Computed defect formation energy and maximum gap near the Fermi level for hydrogen interstitials

Here we look at 10 hydrogen interstitials. For each one, the defect formation energy and maximum gap near the Fermi level were computed with r2SCAN, using the unnamed code, and the results are collected in the table.

```
crystal   crystal structure                                                                   defect  defect formation energy (eV)  max. gap near the Fermi level (eV)
MgSiO3                  R-3                                         H interstitial, cell of 41 atoms                         5.267                                6.04
RbZnF3     cubic perovskite                                         H interstitial, cell of 36 atoms                         3.697                                4.47
TaAlO4                 Pbcn                                         H interstitial, cell of 49 atoms                         1.608                                3.93
SrCl2              fluorite                                         H interstitial, cell of 25 atoms                         2.215                                3.74
CaO                  I4/mmm  H interstitial, +3% biaxial strain in the (001) plane, cell of 33 atoms                         2.937                                3.63
InBO3                  R-3c                                         H interstitial, cell of 41 atoms                         2.482                                3.43
YScInN3                P3m1                                         H interstitial, cell of 25 atoms                         1.397                                1.26
Si4SnC5                P3m1                                         H interstitial, cell of 41 atoms                         2.229                                1.06
SiGe                     Cm                                         H interstitial, cell of 33 atoms                         1.722                                0.50
BaMn2Sb2             I4/mmm                                         H interstitial, cell of 26 atoms                         0.695                                0.28
```

There is a tendency here, though not a strict law. A larger maximum gap near the Fermi level generally goes with a higher defect formation energy. Not every pair follows this rule. The H interstitial in TaAlO4 has a larger maximum gap near the Fermi level than the H interstitial in InBO3 (3.93 eV against 3.43 eV), yet its defect formation energy is lower: 1.608 eV against 2.482 eV. If we take only the crystals that contain oxygen, there are 4 of them, and their mean maximum gap near the Fermi level is 4.26 eV. The remaining ones come to 1.89 eV.

The defects here are neutral, and their energies are for atoms exchanged with the pure elements.